# Calculated band gap, electron affinity and ionisation energy for single layers

Below are 14 single layers. For each, the band gap, electron affinity and ionisation energy were calculated with LDA, using GPAW 26.7.0. Each structure had first been relaxed with a different method, r2SCAN+D3(BJ).

```
crystal     band gap (eV)  electron affinity (eV)  ionisation energy (eV)
TiS3                0.165                    5.38                    5.54
ZrHfSe3S            0.451                    5.46                    5.91
GeAs                1.394                    4.04                    5.44
SiP2                1.460                    4.18                    5.64
Ge3As2P             1.496                    4.11                    5.61
Cu2WS4              1.574                    4.31                    5.89
Pt2SnSe4S2          1.613                    4.56                    6.17
WMo3S8              1.685                    4.46                    6.14
WS2                 1.829                    4.10                    5.93
AuBr                1.906                    3.62                    5.53
PbI2                2.367                    4.20                    6.57
BiI3                2.453                    4.25                    6.71
BiBr3               2.859                    4.22                    7.07
InBr3               2.894                    4.21                    7.10
```

Crystals with a larger band gap tend to have a higher ionisation energy as well. The rule is not strict. AuBr is an exception. Its band gap is larger than that of ZrHfSe3S (1.906 eV against 0.451 eV). Yet its ionisation energy, 5.53 eV, is lower than that of ZrHfSe3S, 5.91 eV. Of all entries, InBr3 has the largest band gap (2.894 eV). At the other end stands TiS3, with 0.165 eV.